# Fermi velocities for a set of crystals of two elements

The values of Fermi velocities below were calculated, not measured. They cover 11 crystals of two elements and were obtained with MS2 in VASP. These calculations start from structures already relaxed with PBE. The mean atomic mass column is derived from the formula alone.

\begin{tabular}{lrr}
\hline
crystal & mean atomic mass (u) & mean Fermi velocity (×10⁵ m/s) \\
\hline
TiSn (P-3m1) & 83 & 2.98 \\
MnS (NiAs type) & 43 & 3.36 \\
TaSn (P-3m1) & 150 & 3.76 \\
Ti2Pd (I4/mmm) & 67 & 4.34 \\
NiAg (R-3m) & 83 & 4.36 \\
CdTe (NiAs type) & 120 & 4.52 \\
AlCo (R-3m) & 43 & 4.64 \\
NaIn (Fd-3m) & 69 & 7.45 \\
NbW2 (Fmmm) & 154 & 7.96 \\
AgPt (R-3m) & 151 & 8.26 \\
NbN (rock salt) & 53 & 8.92 \\
\hline
\end{tabular}

Knowing the mean atomic mass of a crystal here says little about its Fermi velocity.